Below are the band gap, ionisation energy and electron affinity of 10 films with (010) faces, all computed with r2SCAN+D3(BJ) using the unnamed plane-wave code. Structures come from an earlier relaxation with PBEsol.

\begin{tabular}{lrrrrr}
\hline
crystal & crystal structure & film & band gap (eV) & ionisation energy (eV) & electron affinity (eV) \\
\hline
GaInN2(010) & Cm & 6.7 Å & 1.19 & 5.665 & 4.476 \\
AlGa2In3As3P3(010) & Cm & 18.3 Å & 1.10 & 5.086 & 3.987 \\
NbVO4(010) & P2\_1/c & 4.7 Å & 0.59 & 5.461 & 4.869 \\
MgZnCdO3(010) & Cm & 8.3 Å & 1.75 & 5.827 & 4.081 \\
CaZrS3(010) & Pnma & 3.7 Å & 2.52 & 6.451 & 3.927 \\
RbTlTe(010) & Pnma & 5.1 Å & 1.79 & 2.919 & 1.129 \\
GeSn2N4(010) & P2\_1/m & 6.6 Å & 0.70 & 6.071 & 5.371 \\
Sc3AlN4(010) & C2/m & 6.2 Å & 1.38 & 3.585 & 2.207 \\
CdSbS2Br(010) & C2/m & 7.8 Å & 2.26 & 6.324 & 4.066 \\
AlGaIn2As3P(010) & Cm & 10.3 Å & 1.17 & 5.340 & 4.171 \\
\hline
\end{tabular}

In most cases, a crystal with a larger band gap has a smaller electron affinity. Not all crystals follow this. CdSbS2Br(010) has a larger band gap than Sc3AlN4(010) (2.26 eV against 1.38 eV) but a larger electron affinity (4.066 eV against 2.207 eV). Of all entries, CaZrS3(010) has the largest band gap (2.52 eV) and NbVO4(010) the smallest band gap (0.59 eV).